For 14 crystals that contain sulfur, the minimum direct gaps were computed at the WC level with PySCF. The values are given in the table. Structural relaxation had been performed beforehand with r2SCAN. Unlike the other columns, the mean atomic mass was derived from the formula rather than calculated.

```
crystal             mean atomic mass (u)  minimum direct gap (eV)
CaS (rock salt)                       36                     3.49
ZnS (zinc blende)                     49                     1.95
CdPbS2 (P3m1)                         96                     1.75
TaCuS3 (Pnma)                         68                     0.48
ZnS (NiAs type)                       49                     1.51
InAgS2 (Pna2_1)                       72                     0.40
K2S (antifluorite)                    37                     2.61
Cd2HgS3 (P3m1)                        87                     0.26
ZnHgS2 (P6_3mc)                       83                     0.30
K2As4S7 (C2/c)                        46                     1.87
AgHgSI (Pmma)                        117                     1.15
ZnS (P6_3mc)                          49                     1.98
ZnAlInTe2S2 (C2)                      75                     0.88
K2Sb4S7 (C2/c)                        61                     1.64
```

The minimum direct gap tended to fall as the mean atomic mass rose. The comparison of CdPbS2 with TaCuS3 ran counter to this: a mean atomic mass of 96 u against 68 u came with a minimum direct gap of 1.75 eV against 0.48 eV, so the minimum direct gap of CdPbS2 was larger. For the 3 crystals that contain mercury, the mean minimum direct gap came to 0.57 eV. For the remaining crystals it came to 1.69 eV. Among these crystals, the minimum direct gap was largest for CaS, with 3.49 eV, and smallest for Cd2HgS3, with 0.26 eV.